Table of density, mean nearest-neighbour distance and formation energy for crystals of three elements

Here we look at 7 crystals of three elements. Their density, mean nearest-neighbour distance and formation energy were calculated in UPET with PET-MAD-S 1.6, and the table below shows the results. Keep in mind that the mean atomic mass needs no calculation at all: the formula alone determines it.

```
crystal            density (g/cm³)  mean nearest-neighbour distance (Å)  formation energy (eV/atom)  mean atomic mass (u)
LiGaPd2 (Heusler)              8.9                                 2.60                      −0.714                    72
LiHfGe (I4/mmm)                8.3                                 2.70                      −0.596                    86
Ga2SbAs (R3m)                  5.4                                 2.51                      −0.311                    84
AlBAs2 (C2/m)                  4.3                                 2.10                      −0.061                    47
BeGeAs2 (R3m)                  4.8                                 2.31                      −0.188                    58
Au2Ge2Te5 (P-3m1)              8.4                                 2.90                      −0.003                   131
Nb6AlBi (Pm-3)                 8.9                                 2.64                      −0.147                    99
```

As a rule, though not without exceptions, the crystals whose mean nearest-neighbour distance is larger are also those whose mean atomic mass is higher. You can see an exception in LiGaPd2 and Ga2SbAs: LiGaPd2 has the larger mean nearest-neighbour distance of the two, 2.60 Å compared with 2.51 Å, and still its mean atomic mass (72 u) is lower than that of Ga2SbAs (84 u). As for the mean nearest-neighbour distance, the two ends of the range are marked by Au2Ge2Te5 with 2.90 Å and by AlBAs2 with 2.10 Å.